Calculated formation energy, Fermi velocity and volume per atom for crystals that contain ruthenium

This table contains calculated values of formation energy, Fermi velocity and volume per atom for 17 crystals that contain ruthenium. The calculations used PBE and were carried out in GPAW.

```json
[
  {"crystal": "IrRu (P4/mmm)", "formation energy (eV/atom)": -0.029, "mean Fermi velocity (×10⁵ m/s)": 6.66, "volume per atom (Å³)": 14.08},
  {"crystal": "RuRe (P-3m1)", "formation energy (eV/atom)": -0.034, "mean Fermi velocity (×10⁵ m/s)": 5.46, "volume per atom (Å³)": 14.34},
  {"crystal": "CuRu3 (P-6m2)", "formation energy (eV/atom)": 0.109, "mean Fermi velocity (×10⁵ m/s)": 5.02, "volume per atom (Å³)": 13.53},
  {"crystal": "ZrRuSi2 (P4/mmm)", "formation energy (eV/atom)": -0.408, "mean Fermi velocity (×10⁵ m/s)": 4.94, "volume per atom (Å³)": 15.27},
  {"crystal": "Al2CoRu (Heusler)", "formation energy (eV/atom)": -0.618, "mean Fermi velocity (×10⁵ m/s)": 4.59, "volume per atom (Å³)": 12.69},
  {"crystal": "NbAlRu2 (P4/mmm)", "formation energy (eV/atom)": -0.572, "mean Fermi velocity (×10⁵ m/s)": 4.36, "volume per atom (Å³)": 14.79},
  {"crystal": "TiRu2Mo (P4/mmm)", "formation energy (eV/atom)": -0.258, "mean Fermi velocity (×10⁵ m/s)": 4.21, "volume per atom (Å³)": 14.71},
  {"crystal": "NbRuN2 (P4/mmm)", "formation energy (eV/atom)": -0.161, "mean Fermi velocity (×10⁵ m/s)": 3.99, "volume per atom (Å³)": 10.36},
  {"crystal": "TiAlNiRu (P4mm)", "formation energy (eV/atom)": -0.653, "mean Fermi velocity (×10⁵ m/s)": 3.85, "volume per atom (Å³)": 13.59},
  {"crystal": "RuRe (CsCl type)", "formation energy (eV/atom)": 0.563, "mean Fermi velocity (×10⁵ m/s)": 3.83, "volume per atom (Å³)": 14.65},
  {"crystal": "NiIrRu (P3m1)", "formation energy (eV/atom)": 0.070, "mean Fermi velocity (×10⁵ m/s)": 3.65, "volume per atom (Å³)": 13.23},
  {"crystal": "TaCu2Ru (P4/mmm)", "formation energy (eV/atom)": -0.020, "mean Fermi velocity (×10⁵ m/s)": 3.47, "volume per atom (Å³)": 13.98},
  {"crystal": "MgRuP2 (R3m)", "formation energy (eV/atom)": -0.116, "mean Fermi velocity (×10⁵ m/s)": 3.33, "volume per atom (Å³)": 20.85},
  {"crystal": "NiPtRu2 (P3m1)", "formation energy (eV/atom)": 0.033, "mean Fermi velocity (×10⁵ m/s)": 3.14, "volume per atom (Å³)": 13.67},
  {"crystal": "AlCoCuRu (F-43m)", "formation energy (eV/atom)": -0.081, "mean Fermi velocity (×10⁵ m/s)": 2.62, "volume per atom (Å³)": 12.63},
  {"crystal": "TaNi2Ru (P4/mmm)", "formation energy (eV/atom)": -0.322, "mean Fermi velocity (×10⁵ m/s)": 2.42, "volume per atom (Å³)": 13.21},
  {"crystal": "VRuSi (half-Heusler)", "formation energy (eV/atom)": -0.239, "mean Fermi velocity (×10⁵ m/s)": 2.20, "volume per atom (Å³)": 15.61}
]
```

The largest value of Fermi velocity is found for IrRu, the smallest for VRuSi. The two values are 6.66 ×10⁵ m/s and 2.20 ×10⁵ m/s. In this set of crystals, volume per atom shows no clear dependence on Fermi velocity. As usual for PBE, volumes are expected to be slightly larger, and densities slightly lower, than measured values.